**Crystals of space group Imm2 that contain sulfur: calculated lattice parameter b, lattice parameter c and mean nearest-neighbour distance**

I ran PBE+D3(BJ) calculations in the unnamed plane-wave code for 11 crystals of space group Imm2 that contain sulfur, and the table gives the lattice parameter b, lattice parameter c and mean nearest-neighbour distance that came out of them. The column for mean atomic mass needs no calculation. It follows from the formula of each crystal.

```json
[
  {"crystal": "Zr3SnS8", "mean atomic mass (u)": 54.1, "b (Å)": 23.9440, "c (Å)": 6.1172, "mean nearest-neighbour distance (Å)": 2.55},
  {"crystal": "Nb3SnS8", "mean atomic mass (u)": 54.5, "b (Å)": 23.7902, "c (Å)": 5.8688, "mean nearest-neighbour distance (Å)": 2.48},
  {"crystal": "TaMo3Se2S6", "mean atomic mass (u)": 68.3, "b (Å)": 24.2546, "c (Å)": 5.5823, "mean nearest-neighbour distance (Å)": 2.43},
  {"crystal": "W3SnS8", "mean atomic mass (u)": 77.2, "b (Å)": 23.9471, "c (Å)": 5.8072, "mean nearest-neighbour distance (Å)": 2.43},
  {"crystal": "Mo3SnS8", "mean atomic mass (u)": 55.3, "b (Å)": 23.8289, "c (Å)": 5.7967, "mean nearest-neighbour distance (Å)": 2.43},
  {"crystal": "TaWMo2S8", "mean atomic mass (u)": 67.8, "b (Å)": 23.9673, "c (Å)": 5.5341, "mean nearest-neighbour distance (Å)": 2.41},
  {"crystal": "NbWMo2S8", "mean atomic mass (u)": 60.4, "b (Å)": 23.9207, "c (Å)": 5.5340, "mean nearest-neighbour distance (Å)": 2.41},
  {"crystal": "NbMo3S8", "mean atomic mass (u)": 53.1, "b (Å)": 23.8542, "c (Å)": 5.5311, "mean nearest-neighbour distance (Å)": 2.41},
  {"crystal": "W3MoS8", "mean atomic mass (u)": 75.3, "b (Å)": 24.2521, "c (Å)": 5.4620, "mean nearest-neighbour distance (Å)": 2.40},
  {"crystal": "VWMo2S8", "mean atomic mass (u)": 56.9, "b (Å)": 23.8037, "c (Å)": 5.4598, "mean nearest-neighbour distance (Å)": 2.38},
  {"crystal": "VMo3S8", "mean atomic mass (u)": 49.6, "b (Å)": 23.7194, "c (Å)": 5.4593, "mean nearest-neighbour distance (Å)": 2.37}
]
```

Crystals with a higher mean atomic mass mostly have a larger lattice parameter b as well. Compare VWMo2S8 with Zr3SnS8. Although VWMo2S8 has the higher mean atomic mass, 56.9 u against 54.1 u, its lattice parameter b of 23.8037 Å is smaller than that of Zr3SnS8, 23.9440 Å. The largest lattice parameter b in the table belongs to TaMo3Se2S6, at 24.2546 Å, and the smallest to VMo3S8, at 23.7194 Å.

Keep in mind that some of these crystals exist only on paper, and that these calculations do not show whether all of them can be made.